The following phonon-limited resistivity at 300 K, volume per atom, electron mean free path at 300 K and density values were obtained from unnamed-code calculations with PBEsol. The set comprised 17 crystals of three elements.

```
crystal             resistivity from phonons at 300 K (μΩ cm)  volume per atom (Å³)  electron mean free path at 300 K (nm)  density (g/cm³)
NbWMo2 (P4/mmm)                                          3.98                  15.9                                     20             12.3
NiCu2Pt (I4/mmm)                                         6.84                  12.1                                     13             13.1
GaNiCu (P3m1)                                            9.14                  12.1                                     10              8.8
NbAlRh2 (P4/mmm)                                        11.85                  14.2                                     11              9.5
Ti4CN3 (Pm-3m)                                          15.12                   9.4                                      5              5.4
WSiGe (I4mm)                                            15.36                  14.1                                     29             11.1
Ti3AlC2 (P6_3/mmc)                                      16.16                  12.4                                     12              4.3
Ti2VSi2 (P4/mbm)                                        23.63                  14.2                                      8              4.8
TiNbAl2 (I4/mmm)                                        24.76                  16.0                                      5              5.0
TiWC2 (P-4m2)                                           26.28                  12.7                                      5              8.4
Ta2CuW (P4/mmm)                                         27.94                  15.7                                      4             16.2
Ti2AlCu (P4/mmm)                                        28.77                  14.6                                      5              5.3
LaRu2P2 (I4/mmm)                                        36.30                  17.1                                      4              7.8
Y6Al2O (Fm-3m)                                          40.87                  23.5                                      5              4.7
LaRuSi (P4/nmm)                                         44.11                  20.8                                      4              7.1
La3YN (Pm-3m)                                           45.88                  27.1                                      3              6.4
TiMoC2 (P-3m1)                                          58.91                  10.4                                      2              6.7
```

TiMoC2 came out with the highest phonon-limited resistivity at 300 K, 58.91 μΩ cm. At the other end, NbWMo2 gave 3.98 μΩ cm. In most cases, the crystals with the higher phonon-limited resistivity at 300 K showed the shorter electron mean free path at 300 K. Against the tendency, WSiGe shows a higher phonon-limited resistivity at 300 K than GaNiCu (15.36 μΩ cm vs. 9.14 μΩ cm), while its electron mean free path at 300 K is longer (29 nm vs. 10 nm). Comparing Ti2VSi2 with Ti4CN3 gave one more exception. For Ti2VSi2, the phonon-limited resistivity at 300 K was higher (23.63 μΩ cm as opposed to 15.12 μΩ cm), whereas the electron mean free path at 300 K was longer (8 nm as opposed to 5 nm). The mean phonon-limited resistivity at 300 K was 42.10 μΩ cm among the 3 crystals that contain lanthanum and 22.11 μΩ cm among the rest. Ti4CN3 and WSiGe had nearly the same phonon-limited resistivity at 300 K (15.12 μΩ cm and 15.36 μΩ cm) but clearly different electron mean free path at 300 K: 5 nm against 29 nm.